### Calculation record: net spin moments per atom of crystals that contain silver

For 15 crystals that contain silver, the net spin moments per atom were calculated with PBEsol, using SIESTA 5.4.2, and are listed below. The crystal structures were relaxed beforehand with PBE. The mean atomic mass requires no calculation. It is fixed by the formula.

\begin{tabular}{lrr}
\hline
crystal & mean atomic mass (u) & net moment per atom (μB) \\
\hline
K2CrAgF6 (Fm-3m) & 35.2 & 0.300 \\
K2FeAgF6 (Fm-3m) & 35.6 & 0.500 \\
K2CoAgF6 (Fm-3m) & 35.9 & 0.320 \\
CrAgO2 (R-3m) & 48.0 & 0.750 \\
Al7Co4Ag3 (P3m1) & 53.4 & 0.221 \\
AlFeNiAg (F-43m) & 62.3 & 0.804 \\
CoCu6Ag (P4/mmm) & 68.5 & 0.142 \\
Fe2Ni3Ag3 (P4mm) & 76.4 & 1.038 \\
Fe2Co3Ag3 (P4mm) & 76.5 & 1.351 \\
MgCoAgSb (Pmn2\_1) & 78.2 & 0.000 \\
Co2AgPd (P-6m2) & 83.0 & 0.984 \\
Co2Ag3 (R-3m) & 88.3 & 0.692 \\
CoAgSnSb (Pmn2\_1) & 101.8 & 0.144 \\
Mn2InAgTe4 (I-42m) & 105.4 & 0.000 \\
Fe3CoAg4Pt4 (Pmm2) & 119.9 & 1.076 \\
\hline
\end{tabular}

The 5 crystals that contain iron have a mean net spin moment per atom of 0.954 μB, the others a mean of 0.355 μB. The table shows no clear relation between the net spin moment per atom and the mean atomic mass.